All 11 crystals of space group P-4m2 in the table were run through MACE 0.3.16 with MACE-MPA-0 to obtain their bulk modulus and Poisson's ratio.

```
crystal,bulk modulus (GPa),Poisson's ratio
Cu2SO,97,0.43
CdSnAs2,46,0.38
Cd2TeSe,36,0.34
ScInN2,119,0.34
HfFeNi,170,0.32
Sc2PdPtSb2,104,0.32
ZnGeP2,70,0.30
Zr2InBiTe2,84,0.30
Zr2GaBiTe2,80,0.25
Zr2AlBiTe2,79,0.24
SiC3,213,0.20
```

Across these crystals, bulk modulus and Poisson's ratio do not follow each other in any evident way. Of all entries, Cu2SO comes out with the highest Poisson's ratio (0.43) and SiC3 with the lowest Poisson's ratio (0.20). Averaged over the 3 crystals that contain zirconium, the Poisson's ratio is 0.26. The remaining crystals average 0.33.